## Films with (11-20) faces: calculated band gap, mean nearest-neighbour distance and density of states near the Fermi level

The band gap, mean nearest-neighbour distance and density of states near the Fermi level shown in the table for 11 films with (11-20) faces are not measured but computed, using PBEsol as implemented in VASP.

```
crystal            crystal structure                     film  band gap (eV)  mean nearest-neighbour distance (Å)  DOS within 0.2 eV of the Fermi level (states/eV per atom)
Sn2Sb3(11-20)                      –  11 Å, Sn at the surface          0.000                                2.936                                                       0.58
Ag(11-20)                       R-3m                    7.1 Å          0.000                                2.784                                                       0.27
TaN(11-20)                   WC type                    7.3 Å          0.000                                2.135                                                       0.54
B3PN2(11-20)                    P3m1                    4.1 Å          0.000                                1.564                                                       0.12
V2SiC(11-20)                    R-3m                    5.7 Å          0.000                                2.085                                                       0.84
WMoC(11-20)                     P3m1                    7.6 Å          0.000                                2.061                                                       0.72
NiPd2IrSi2(11-20)               P3m1                    4.0 Å          0.000                                2.320                                                       0.74
TiAl3Cu(11-20)                  P3m1                    6.2 Å          0.000                                2.538                                                       0.78
Ru2N(11-20)                     R-3m                    5.4 Å          0.000                                1.868                                                       0.78
TaNbC2(11-20)                  P-6m2                    7.4 Å          0.000                                2.071                                                       0.53
TaNbP2(11-20)                  P-6m2                    6.6 Å          0.000                                2.462                                                       0.59
```

Sn2Sb3(11-20) stands out with a mean nearest-neighbour distance of 2.936 Å, the largest in the table, while the mean nearest-neighbour distance of B3PN2(11-20), at 1.564 Å, is the smallest. Comparing the density of states near the Fermi level with the mean nearest-neighbour distance across the table, we find no consistent pattern connecting them.